Crystals of space group Pm: calculated densities of states near the Fermi level

We calculate the densities of states near the Fermi level of 16 crystals of space group Pm with PBE in CP2K, and the table below gives the results. These calculations start from structures that we relax beforehand with r2SCAN. Unlike the other columns, the mean atomic mass follows directly from the formula.

| crystal | mean atomic mass (u) | DOS within 0.2 eV of the Fermi level (states/eV per atom) |
|---|---|---|
| Zr2HfWSi4 | 82.1 | 0.490 |
| Pt4Si3Ge | 117.2 | 0.240 |
| Pd2Pt2Si3Ge | 95.0 | 0.256 |
| Ti3WSi3Ge | 60.5 | 0.514 |
| PdPt3Si2Ge2 | 111.6 | 0.266 |
| Pd3Pt2IrGe3 | 124.4 | 0.313 |
| Ta2NbCN2 | 82.5 | 0.222 |
| Ti2PdIrSi4 | 63.3 | 0.527 |
| AlCu3Ag3Sn | 82.5 | 0.284 |
| Hf2V2Si3Ge | 77.0 | 0.544 |
| Zr2HfNbSi4 | 70.8 | 0.401 |
| NbW2CN2 | 83.4 | 0.346 |
| Cu2AgSn | 88.4 | 0.245 |
| HfTi2WSi4 | 71.3 | 0.523 |
| ZrTi3Si3Ge | 49.0 | 0.380 |
| Zr2HfMoSi4 | 71.2 | 0.537 |

Crystals with a higher density of states near the Fermi level mostly have a lower mean atomic mass. Pd3Pt2IrGe3 and Ta2NbCN2 go against this tendency. The density of states near the Fermi level of Pd3Pt2IrGe3 is higher (0.313 states/eV per atom against 0.222 states/eV per atom), yet its mean atomic mass is higher (124.4 u against 82.5 u). Likewise, Hf2V2Si3Ge shows the higher density of states near the Fermi level (0.544 states/eV per atom, compared with 0.380 states/eV per atom for ZrTi3Si3Ge), while its mean atomic mass is higher: 77.0 u against 49.0 u for ZrTi3Si3Ge. For the remaining crystals the mean density of states near the Fermi level is 0.327 states/eV per atom, while for the 5 that contain hafnium it is 0.499 states/eV per atom.